### Calculated lattice parameter a and density for crystals of the Cu3Au type

Here we compare 8 crystals of the Cu3Au type. We calculate their lattice parameter a and density with PBEsol+D4, using GPAW. The mean atomic mass does not come from the calculations. It follows from the formula.

```
crystal  a (Å)  density (g/cm³)  mean atomic mass (u)
In3Sb     4.67             7.60                   117
Ti3Sn     4.09             6.36                    66
PtMo3     3.91            13.46                   121
NbRu3     3.83            11.67                    99
CoPd3     3.78            11.59                    95
Ni3Pt     3.59            13.27                    93
TiCo3     3.53             8.46                    56
AlCo3     3.51             7.80                    51
```

The lattice parameter a is largest for In3Sb and smallest for AlCo3: 4.67 Å against 3.51 Å. Where the mean atomic mass is higher, the lattice parameter a tends to be larger too. The tendency fails for NbRu3 against Ti3Sn: the mean atomic mass of NbRu3 is higher (99 u versus 66 u), and still its lattice parameter a is smaller (3.83 Å versus 4.09 Å).